Mean nearest-neighbour distance and band gap of sheets that contain chlorine

The mean nearest-neighbour distance and band gap given here for 8 sheets that contain chlorine were obtained by calculation, with r2SCAN+D3(BJ)-ATM as the method and the unnamed code as the code.

\begin{tabular}{lrrr}
\hline
crystal & form & mean nearest-neighbour distance (Å) & band gap (eV) \\
\hline
Ti4BrN4Cl3 & 2 layers & 2.1565 & 0.69 \\
Zr4BrN4Cl3 & single layer & 2.3105 & 2.26 \\
Zr8IBrN8Cl6 & single layer & 2.3188 & 2.26 \\
Zr4IN4Cl3 & single layer & 2.3283 & 2.25 \\
GaTeCl & 2 layers & 2.3297 & 2.64 \\
NaNbCl6 & single layer & 2.4120 & 2.62 \\
MgCdCl4 & 5 layers & 2.5357 & 4.71 \\
LuYCl6 & 2 layers & 2.5945 & 5.45 \\
\hline
\end{tabular}

The largest band gap in this set belongs to LuYCl6 (5.45 eV), and the smallest band gap belongs to Ti4BrN4Cl3 (0.69 eV). The two properties tend to move together: where the mean nearest-neighbour distance is larger, the band gap is usually larger too. Not every pair fits the tendency. The mean nearest-neighbour distance of Zr4IN4Cl3 (2.3283 Å) is larger than that of Zr4BrN4Cl3 (2.3105 Å), but the band gap of Zr4IN4Cl3, 2.25 eV, is smaller than the 2.26 eV found for Zr4BrN4Cl3. For the 4 entries that contain nitrogen, the band gap averages 1.86 eV, compared with 3.85 eV for all other entries.